# Results for crystals that contain rubidium: minimum direct gaps

The table gives minimum direct gaps for 9 crystals that contain rubidium, calculated with HSE06 in VASP. Before these calculations, each structure was relaxed using PBE. Mean atomic mass is not a calculated result. It follows from the formula.

```
crystal            mean atomic mass (u)  minimum direct gap (eV)
RbKAu2 (Heusler)                    130                    1.846
CsRbCl8 (Pc)                         50                    3.951
Cs5RbCl6 (P2/m)                      80                    6.304
Rb3ScI6 (Fm-3m)                     106                    3.636
Rb2SnI6 (Fm-3m)                     117                    0.915
RbLuSe2 (R-3m)                      105                    3.543
Rb2TeCl6 (Fm-3m)                     57                    3.694
RbTaO3 (Amm2)                        63                    4.431
RbPbIBr2 (P4/mmm)                   116                    2.028
```

Cs5RbCl6 has the largest minimum direct gap in the table, at 6.304 eV, and Rb2SnI6 the smallest, at 0.915 eV. A higher mean atomic mass tends to go with a smaller minimum direct gap, though not in every case. Cs5RbCl6 goes against this. Its mean atomic mass is higher than that of CsRbCl8 (80 u against 50 u), yet its minimum direct gap is larger (6.304 eV against 3.951 eV). Among the crystals, the 3 that contain chlorine average 4.650 eV in minimum direct gap. The others average 2.733 eV.